Listed here are 13 point defects in crystals that contain oxygen together with their gap between filled and empty levels and maximum shift of a host atom. The values come from r2SCAN calculations run in VASP.

```
crystal,crystal structure,defect,gap between filled and empty levels (eV),max. shift of a host atom (Å)
Mg2ZnO3,P2/m,"Zn-on-Mg antisite (site 3 of 3), cell of 48 atoms",3.1,0.030
Li6BrClO2,P4/mmm,"Br vacancy, cell of 39 atoms",0.8,0.042
BaSr7Ti8O24,Pm-3m,"Sr vacancy (site 3 of 3), cell of 39 atoms",0.0,0.075
SiGeSn2O8,C2/m,"Ge-on-Sn antisite, cell of 36 atoms",2.1,0.131
HfGe2SnO8,Cmm2,"Hf-on-Ge antisite (site 2 of 2), cell of 24 atoms",3.1,0.151
WO3,P-42_1m,"Li interstitial, cell of 33 atoms",0.0,0.190
ScZnGaO4,R3m,"Zn vacancy, cell of 27 atoms",0.5,0.210
MgZn2CdO4,R3m,"Cd-on-Mg antisite, cell of 32 atoms",0.7,0.239
ZrHfO4,P-4m2,"Zr vacancy, cell of 23 atoms",1.0,0.300
SnO2,P3_221,"O vacancy, cell of 26 atoms",2.5,0.361
YTaSi2O8,I-4m2,"Si vacancy (site 2 of 2), cell of 35 atoms",2.4,0.491
ScInSi2O7,C2,"O vacancy (site 1 of 4), cell of 32 atoms",3.5,0.606
MnH4Cl2O2,C2/m,"Cu interstitial, cell of 37 atoms",0.0,1.072
```

The gap between filled and empty levels does not follow the maximum shift of a host atom in any clear way across this set. The mean gap between filled and empty levels is 2.7 eV among the 3 crystals that contain silicon and 1.2 eV among those that do not.